The following 14 crystals of space group Cmcm are listed with their formation energy, maximum zone-centre phonon frequency without LO shift and minimum optical phonon frequency, as calculated with PBEsol in the program VASP 6.6.1.

```
crystal  formation energy (eV/atom)  max. phonon at Γ, no LO shift (cm⁻¹)  min. optical phonon at Γ (cm⁻¹)
LaPd                        −0.7714                                125.19                               68
BaPd                        −0.5111                                126.48                               64
CsSn                        −0.2303                                144.67                               33
CaSn                        −0.7060                                183.28                               53
ZrNi                        −0.4753                                223.12                              120
CoRh                         0.0841                                310.11                              139
CaSi                        −0.5836                                382.42                              151
NaMgF3                      −3.2302                                490.09                              104
NbB                         −0.8528                                623.81                              231
CsCuO2                      −1.0573                                656.90                               55
Na2SeO4                     −1.4029                                892.66                               14
NaNbO3                      −2.6032                                902.46                             −155
ScVO4                       −2.9580                                936.30                              131
BaSO4                       −2.3586                               1077.17                               31
```

There is a tendency for the maximum zone-centre phonon frequency without LO shift to be lower where the formation energy is higher. CoRh and LaPd go against this tendency. The formation energy of CoRh is higher (0.0841 eV/atom against −0.7714 eV/atom), while its maximum zone-centre phonon frequency without LO shift is higher: 310.11 cm⁻¹ against 125.19 cm⁻¹. Of the crystals listed, 3 contain sodium. Their mean formation energy is −2.4121 eV/atom, while that of the others is −0.9473 eV/atom. When a phonon frequency in the table is negative, it is in fact imaginary, and the structure cannot be stable in the form shown.